### Calculated mean nearest-neighbour distance, density and band gap of crystals that contain bismuth

The table lists the mean nearest-neighbour distance, density and band gap of 7 crystals that contain bismuth, calculated with revPBE+D3(BJ) in VASP. The column for mean atomic mass is taken from the formula of each crystal rather than calculated.

```json
[
  {"crystal": "TlBi (CsCl type)", "mean nearest-neighbour distance (Å)": 3.371, "density (g/cm³)": 11.639, "mean atomic mass (u)": 207, "band gap (eV)": 0.000},
  {"crystal": "SnPbBi2 (R3m)", "mean nearest-neighbour distance (Å)": 3.155, "density (g/cm³)": 9.718, "mean atomic mass (u)": 186, "band gap (eV)": 0.000},
  {"crystal": "RbBiO2 (R-3m)", "mean nearest-neighbour distance (Å)": 2.565, "density (g/cm³)": 7.236, "mean atomic mass (u)": 82, "band gap (eV)": 0.922},
  {"crystal": "AlInBiP (Pmm2)", "mean nearest-neighbour distance (Å)": 2.534, "density (g/cm³)": 5.679, "mean atomic mass (u)": 95, "band gap (eV)": 0.000},
  {"crystal": "KBiO2 (R-3m)", "mean nearest-neighbour distance (Å)": 2.527, "density (g/cm³)": 6.637, "mean atomic mass (u)": 70, "band gap (eV)": 1.024},
  {"crystal": "LiBiO2 (R-3m)", "mean nearest-neighbour distance (Å)": 2.335, "density (g/cm³)": 7.884, "mean atomic mass (u)": 62, "band gap (eV)": 1.281},
  {"crystal": "In2Ag3BiO6 (C2/m)", "mean nearest-neighbour distance (Å)": 2.130, "density (g/cm³)": 7.419, "mean atomic mass (u)": 72, "band gap (eV)": 1.810}
]
```

- The mean nearest-neighbour distance mostly runs against the band gap. A crystal whose band gap is larger usually has a smaller mean nearest-neighbour distance.
- An exception appears with RbBiO2, whose band gap of 0.922 eV exceeds that of AlInBiP (0.000 eV). Its mean nearest-neighbour distance, 2.565 Å, is nevertheless larger than that of AlInBiP, 2.534 Å.
- Crystals that contain oxygen (4 of them) average 1.259 eV in band gap, compared with 0.000 eV for the remaining entries.